## Shear modulus, Poisson's ratio, bulk modulus and volume per atom of crystals that contain tellurium

Using MACE 0.3.16 at the MACE-MPA-0 level, the shear modulus, Poisson's ratio, bulk modulus and volume per atom were computed for 15 crystals that contain tellurium, and the table below reports them.

```
crystal,structure,shear modulus (GPa),Poisson's ratio,bulk modulus (GPa),volume per atom (Å³)
In3Te4,Fd-3m,9,0.39,39.39,34.8
In2TeSe,Pmn2_1,10,0.28,18.64,31.8
InTe,Pnnm,10,0.27,18.93,33.9
AlCd2AgTe4,P1,11,0.35,34.23,34.5
InAgTeSe,Pc,12,0.36,37.49,32.1
Cd5Te4Se,I-4m2,12,0.34,34.00,35.4
Cd6TeSeS4,C222,14,0.36,45.07,28.5
Ag4TeSe5,I4/m,17,0.34,49.14,22.5
Zn6Te5S,P31m,21,0.30,47.32,28.1
Zn6TeSe3S2,P3m1,24,0.31,56.39,23.5
Ba2WTeO8,I-4,24,0.32,57.89,17.7
ZrTeO,P2_13,34,0.38,130.16,17.8
Y5ScAs3Te3,Cm,41,0.25,66.82,26.4
Zr2AlBiTe2,P-4m2,50,0.24,79.31,23.9
TiFeTe,half-Heusler,58,0.36,186.27,16.3
```

The largest volume per atom in this set belongs to Cd5Te4Se (35.4 Å³), and the smallest volume per atom belongs to TiFeTe (16.3 Å³). In general, a larger volume per atom goes along with a lower bulk modulus in these crystals, with some exceptions. The comparison between In3Te4 and In2TeSe departs from this pattern, since In3Te4 has the larger volume per atom, 34.8 Å³ against 31.8 Å³, while its bulk modulus is higher, 39.39 GPa against 18.64 GPa. A similar volume per atom, 17.7 Å³ for Ba2WTeO8 and 17.8 Å³ for ZrTeO, does not lead to a similar bulk modulus here: the values are 57.89 GPa and 130.16 GPa.